### Calculated minimum direct gaps for crystals of three elements

I ran WC calculations in GPAW with local orbitals for 8 crystals of three elements and collected their minimum direct gaps in the table below. The structures were relaxed beforehand with PBEsol, not with the method used here. The mean atomic mass in the table is not a calculated result. It follows from the formula.

| crystal | structure | minimum direct gap (eV) | mean atomic mass (u) |
|---|---|---|---|
| TaFeSb | half-Heusler | 1.415 | 120 |
| MgCd2S3 | P3m1 | 1.466 | 58 |
| NbGaF8 | Cmmm | 3.322 | 31 |
| AlInS3 | R3c | 1.654 | 48 |
| NbTlF8 | Amm2 | 2.022 | 45 |
| ScNbF8 | Amm2 | 3.925 | 29 |
| NbAlF8 | Amm2 | 4.050 | 27 |
| ZnBeTe2 | P-4m2 | 2.099 | 82 |

On the whole, the minimum direct gap is smaller where the mean atomic mass is higher. I note ZnBeTe2 against AlInS3 as an exception: the mean atomic mass is 82 u vs. 48 u, so the mean atomic mass of ZnBeTe2 is higher, while its minimum direct gap, 2.099 eV, is larger than the 1.654 eV I get for AlInS3.